The minimum direct gaps of crystals of space group Pmm2

For 7 crystals of space group Pmm2, the minimum direct gaps were calculated with mBJ using VASP, and the results are collected in the following table. The atomic positions and cell shapes were optimized in advance with another method, PBE. While the other quantities were calculated, the mean atomic mass is obtained simply from the formula.

```
crystal    mean atomic mass (u)  minimum direct gap (eV)
Zr3HfSe8                  90.33                    1.036
Zr3HfS8                   59.05                    1.542
Zr2HfTiO8                 44.73                    3.241
Ta2O5                     63.13                    3.915
SrHf2SnO6                 65.93                    3.953
Zr3HfO8                   48.35                    5.194
ZrHf3O8                   62.89                    5.644
```

Among the crystals in the table, ZrHf3O8 has the largest minimum direct gap, at 5.644 eV, and Zr3HfSe8 the smallest, at 1.036 eV. For the crystals listed, the minimum direct gap and the mean atomic mass appear to vary independently of each other. The series Zr3HfO8 5.194 eV, Zr3HfS8 1.542 eV, Zr3HfSe8 1.036 eV differs only in one element, taken from successive rows of the same group, and its minimum direct gap decreases throughout.